### Calculated volume per atom, formation energy and density of crystals that contain lanthanum

Using SevenNet-l3i5 in SevenNet, we calculated the volume per atom, formation energy and density of 13 crystals that contain lanthanum, and the results are collected in the table below. The mean atomic mass is given by the formula of each crystal, not by the calculations.

\begin{tabular}{lrrrrr}
\hline
crystal & structure & mean atomic mass (u) & volume per atom (Å³) & formation energy (eV/atom) & density (g/cm³) \\
\hline
KLaTi2O6 & Pmm2 & 36.97 & 12.3 & -3.058 & 4.972 \\
LaYScAlO6 & I-4 & 39.57 & 11.9 & -3.343 & 5.536 \\
LaYSc2O6 & P4/mmm & 41.37 & 13.3 & -3.204 & 5.179 \\
LaTiSbO6 & P312 & 44.95 & 13.9 & -2.622 & 5.351 \\
RbLaTiO4 & I4mm & 48.03 & 17.1 & -2.873 & 4.664 \\
Sr2LaRuO6 & R-3 & 51.12 & 15.2 & -2.363 & 5.598 \\
La2YCu3O6 & C2/m & 54.45 & 17.5 & -2.344 & 5.177 \\
LaLuZr2O7 & Imma & 55.30 & 13.9 & -3.425 & 6.616 \\
La3TaO7 & Cmmm & 64.52 & 15.6 & -3.372 & 6.871 \\
La2Se2O & Pnma & 90.35 & 25.6 & -2.582 & 5.851 \\
La3AlO & Pm-3m & 91.94 & 25.6 & -1.362 & 5.975 \\
LaGaGe & I4\_1md & 93.75 & 23.6 & -0.762 & 6.593 \\
La2BiO2 & I4/mmm & 103.76 & 23.9 & -2.704 & 7.208 \\
\hline
\end{tabular}

On the whole, crystals with a higher formation energy also have a larger volume per atom, though the rule is not strict. The trend is not without exceptions. The formation energy of KLaTi2O6 is higher than that of La3TaO7, -3.058 eV/atom compared with -3.372 eV/atom, but the volume per atom of KLaTi2O6 is smaller: 12.3 Å³ against 15.6 Å³. The same thing happens with Sr2LaRuO6 and La2BiO2, whose formation energies are -2.363 eV/atom and -2.704 eV/atom respectively. Despite the higher formation energy, Sr2LaRuO6 ends up with a volume per atom of 15.2 Å³, which is smaller than the 23.9 Å³ of La2BiO2. LaTiSbO6 and La2Se2O have almost the same formation energy, -2.622 eV/atom and -2.582 eV/atom, yet their volume per atom differs clearly: 13.9 Å³ against 25.6 Å³.

These results do not reveal whether each crystal can be produced in practice. A few of them exist only on paper.